### Table of formation energies for crystals of space group R3m

The following table covers 14 crystals of space group R3m. The formation energies given there were calculated in VASP with PBE+D3(BJ). I should add that the mean atomic mass comes from the formula, not from the calculations.

```
crystal     formation energy (eV/atom)  mean atomic mass (u)
NbW3Te4S4                       -0.539                   107
GaInSe2                         -0.492                    86
Hg2AsCl                         -0.130                   128
TaNb3S8                         -1.167                    60
BiSb3Te4S2                      -0.194                   115
BiSb3Te5S                       -0.167                   124
AlTlTeSe                        -0.241                   109
LuAgNF                          -1.554                    79
Ta2Se3S                         -0.897                   105
CdSnS2                          -0.392                    74
ScGeSbSe4                       -0.466                    79
Ga2TeSe2                        -0.342                    85
BiSb3Se6                        -0.303                   105
GaBiTeSe2                       -0.312                   113
```

The formation energy ranges from -1.554 eV/atom for LuAgNF to -0.130 eV/atom for Hg2AsCl. Crystals with a higher formation energy tend, on the whole, to have a higher mean atomic mass as well. An exception can be seen in CdSnS2, whose formation energy (-0.392 eV/atom) is higher than that of Ta2Se3S (-0.897 eV/atom), while its mean atomic mass (74 u) is lower than that of Ta2Se3S (105 u).